Computed density of states near the Fermi level and maximum atomic spin moment for a set of elemental crystals

We calculate the density of states near the Fermi level and maximum atomic spin moment of 7 elemental crystals with rSCAN, using Quantum ESPRESSO, and collect the results in the table below. A separate PBEsol relaxation fixed the crystal structures before this step.

<table>
<tr><th>crystal</th><th>DOS within 0.2 eV of the Fermi level (states/eV per atom)</th><th>max. spin moment of an atom (μB)</th></tr>
<tr><td>Fe (bcc)</td><td>0.6</td><td>2.8</td></tr>
<tr><td>Co (bcc)</td><td>0.9</td><td>2.0</td></tr>
<tr><td>Co (fcc)</td><td>0.7</td><td>2.0</td></tr>
<tr><td>Mn (bcc)</td><td>1.9</td><td>1.3</td></tr>
<tr><td>Ni (fcc)</td><td>1.4</td><td>0.8</td></tr>
<tr><td>Ni (hcp)</td><td>1.9</td><td>0.7</td></tr>
<tr><td>Ni (bcc)</td><td>1.3</td><td>0.7</td></tr>
</table>

The 3 crystals that contain nickel have a mean maximum atomic spin moment of 0.7 μB. The others average 2.0 μB. Sort the table by density of states near the Fermi level, and the maximum atomic spin moment mostly decreases along it. Compare Mn and Ni (bcc): the density of states near the Fermi level is 1.9 states/eV per atom for Mn and 1.3 states/eV per atom for Ni (bcc), while the maximum atomic spin moment is 1.3 μB and 0.7 μB. So Mn has the higher density of states near the Fermi level but a larger maximum atomic spin moment.